Table of elastic constant C12 and lattice parameter a: crystals with the rock-salt structure

The table lists the elastic constant C12 and lattice parameter a of 7 crystals with the rock-salt structure, calculated with PET-MAD-S 1.6+D3(BJ) in UPET 0.3.1.

| crystal | C12 (GPa) | a (Å) |
|---|---|---|
| SrO | 46.1 | 5.1437 |
| MgTe | 22.9 | 5.9048 |
| CaS | 22.5 | 5.6708 |
| SrS | 19.0 | 6.0155 |
| CaSe | 18.1 | 5.9038 |
| SrSe | 14.3 | 6.2326 |
| SrTe | 11.0 | 6.6471 |

The elastic constant C12 ranges from 11.0 GPa for SrTe to 46.1 GPa for SrO. In most pairs, the crystal with the larger lattice parameter a has the lower elastic constant C12. The tendency fails for MgTe and CaS. Although MgTe has the larger lattice parameter a, 5.9048 Å against 5.6708 Å, its elastic constant C12 of 22.9 GPa is higher than the 22.5 GPa of CaS. Down the group, the elastic constant C12 falls without a break: SrO 46.1 GPa, SrS 19.0 GPa, SrSe 14.3 GPa, SrTe 11.0 GPa.